For 8 crystals of space group Imm2, the volume per atom and density were calculated at the LDA level using VASP. The results are collected in the following table. The mean atomic mass is not a result of the calculations. It follows directly from the chemical formula.

\begin{tabular}{lrrr}
\hline
crystal & volume per atom (Å³) & mean atomic mass (u) & density (g/cm³) \\
\hline
GaSb & 27.81 & 95.74 & 5.7 \\
InAs & 28.12 & 94.87 & 5.6 \\
BeTe & 21.54 & 68.31 & 5.3 \\
MgSe & 25.45 & 51.64 & 3.4 \\
AlAs & 22.81 & 50.95 & 3.7 \\
MgS & 21.80 & 28.18 & 2.1 \\
ScAl3N4 & 10.40 & 22.74 & 3.6 \\
BN & 5.77 & 12.41 & 3.6 \\
\hline
\end{tabular}

The density is highest for GaSb and lowest for MgS, at 5.7 g/cm³ and 2.1 g/cm³ respectively. Crystals with a higher density tend to have a higher mean atomic mass as well. Compare BN and MgS: the density is 3.6 g/cm³ for BN and 2.1 g/cm³ for MgS, so BN has the higher density. Its mean atomic mass, however, is lower: 12.41 u against 28.18 u. Why is MgS less dense than BN despite its heavier atoms? Its atoms take up more room (21.80 Å³ against 5.77 Å³), and density is mean atomic mass over volume per atom.